The values below were calculated, not measured. They cover mean nearest-neighbour distances for 14 crystals of space group P2/m and were obtained with PBE in the unnamed code. The mean atomic mass came from the formula, not from the calculations.

| crystal | mean atomic mass (u) | mean nearest-neighbour distance (Å) |
|---|---|---|
| Cd4Te2SeS | 102 | 2.886 |
| TiTaAg2 | 111 | 2.849 |
| TiTaAl2 | 71 | 2.840 |
| NbVW2 | 128 | 2.718 |
| Al2CuAg | 56 | 2.699 |
| Ge3Sn | 84 | 2.540 |
| Fe3NiPt | 84 | 2.518 |
| TiTaNi2Si4 | 57 | 2.440 |
| NaFe2S4 | 38 | 2.370 |
| Co2NiRuSi8 | 42 | 2.327 |
| Hf2TiCrN4 | 64 | 2.171 |
| ZrW3O8 | 64 | 1.992 |
| Ti3GeO8 | 29 | 1.937 |
| ReMoO6 | 47 | 1.885 |

On the whole, a higher mean atomic mass went with a larger mean nearest-neighbour distance in this table. The comparison of ZrW3O8 with NaFe2S4 ran the other way. With 64 u against 38 u, ZrW3O8 had the higher mean atomic mass, yet its mean nearest-neighbour distance of 1.992 Å was smaller than the 2.370 Å of NaFe2S4.

The tendency also failed for Hf2TiCrN4 compared with Al2CuAg: the mean atomic mass was 64 u for Hf2TiCrN4 and 56 u for Al2CuAg, so Hf2TiCrN4 had the higher mean atomic mass, but the mean nearest-neighbour distance of Hf2TiCrN4 (2.171 Å) was smaller than that of Al2CuAg (2.699 Å). The largest mean nearest-neighbour distance was found for Cd4Te2SeS, at 2.886 Å. The smallest mean nearest-neighbour distance was that of ReMoO6, at 1.885 Å.